**Calculated band gaps for crystals that contain sodium**

The values of band gaps shown here for 10 crystals that contain sodium come from PBEsol calculations carried out in SIESTA 5.4.2. The geometries used here come from an earlier relaxation with PBE. Unlike the other columns, the mean atomic mass comes straight from the formula rather than from the calculations.

| crystal | band gap (eV) | mean atomic mass (u) |
|---|---|---|
| NaNbH3O (P-1) | 0.000 | 22.49 |
| NaMnFeO4 (Imma) | 0.000 | 28.25 |
| Na2GeSnO4 (P-6m2) | 0.000 | 37.66 |
| NaGaInCuO4 (P3m1) | 0.000 | 41.88 |
| NaLiTi2O4 (C2/m) | 0.000 | 23.71 |
| Na4Zn4AsP3 (P-43m) | 0.282 | 43.44 |
| BaNa2Si4 (Ima2) | 0.989 | 42.24 |
| NaBiS2 (Fdd2) | 1.145 | 74.02 |
| NaLaZr2O6 (Fm-3m) | 2.479 | 44.03 |
| NaLaZr2O6 (Imm2) | 3.608 | 44.03 |

- Broadly speaking, crystals whose mean atomic mass is higher mostly have a larger band gap too.
- One exception is NaBiS2 against NaLaZr2O6 (Imm2): NaBiS2 has the higher mean atomic mass (74.02 u against 44.03 u), yet its band gap is smaller, at 1.145 eV compared with 3.608 eV.
- The mean atomic mass of Na4Zn4AsP3 and of NaLaZr2O6 (Imm2) is nearly identical, at 43.44 u and 44.03 u, yet the band gap is 0.282 eV for Na4Zn4AsP3 and 3.608 eV for NaLaZr2O6 (Imm2).